## Films with (110) faces: net spin moment per atom and mean nearest-neighbour distance

We calculated the net spin moment per atom and mean nearest-neighbour distance of 7 films with (110) faces with PBE, using VASP 6.6.1, and list them in the table.

```
crystal       crystal structure                    film  net moment per atom (μB)  mean nearest-neighbour distance (Å)
Ni(110)                       –  9 Å, Ni at the surface                       0.7                                 2.42
HoS(110)              rock salt                   3.9 Å                       1.6                                 2.66
NiCu(110)                  C2/m                   4.8 Å                       0.2                                 2.41
LiCoO2(110)              P4/mmm                   6.3 Å                       0.6                                 1.89
Co2PdPt(110)               Pmmm                   8.7 Å                       1.2                                 2.54
MnNiSb(110)        half-Heusler                   6.3 Å                       1.3                                 2.51
AlCoCu(110)        half-Heusler                   7.8 Å                       0.2                                 2.35
```

On the whole, the mean nearest-neighbour distance is larger where the net spin moment per atom is larger, although the rule is not strict. LiCoO2(110) and NiCu(110) provide a counterexample. The net spin moment per atom of LiCoO2(110) is larger (0.6 μB against 0.2 μB), but the mean nearest-neighbour distance of LiCoO2(110) is smaller (1.89 Å against 2.41 Å).